### Results for crystals of space group Amm2: Debye temperature, Poisson's ratio and volume per atom

The table below lists Debye temperature, Poisson's ratio and volume per atom for 10 crystals of space group Amm2, all calculated with PET-OMat-S in UPET 0.3.1.

```
crystal      elastic Debye temperature (K)  Poisson's ratio  volume per atom (Å³)
Cd3CoSe4                             199.9           0.3295                27.598
Ni3Pd2RuSi3                          417.4           0.3391                12.563
Ga2In2AsP3                           316.1           0.2595                24.299
ZrV2W3Si3                            415.1           0.2953                15.159
Th3Co3SnPb2                          223.6           0.3186                21.980
Th2FeReB8                            602.6           0.1970                10.830
PdPtSi                               271.4           0.3786                14.616
NiCu5Sn2                             298.1           0.3358                14.131
Co9Pd                                445.9           0.2719                11.321
Si5Ge3                               468.9           0.2043                21.526
```

- Sorting by volume per atom mostly sorts by Debye temperature in reverse: crystals with a larger volume per atom generally show a lower Debye temperature.
- Si5Ge3 goes against this: its volume per atom is larger than that of NiCu5Sn2 (21.526 Å³ against 14.131 Å³), yet its Debye temperature is higher (468.9 K against 298.1 K).
- The same kind of exception shows up for Ga2In2AsP3 and PdPtSi. Although Ga2In2AsP3 has the larger volume per atom of the two (24.299 Å³ vs. 14.616 Å³), its Debye temperature of 316.1 K is higher than the 271.4 K of PdPtSi.
- For Debye temperature, the mean is 289.8 K across the 3 crystals that contain cobalt and 398.5 K across the others.
- Th2FeReB8 comes out on top for Debye temperature with 602.6 K, while Cd3CoSe4 sits at the bottom with 199.9 K.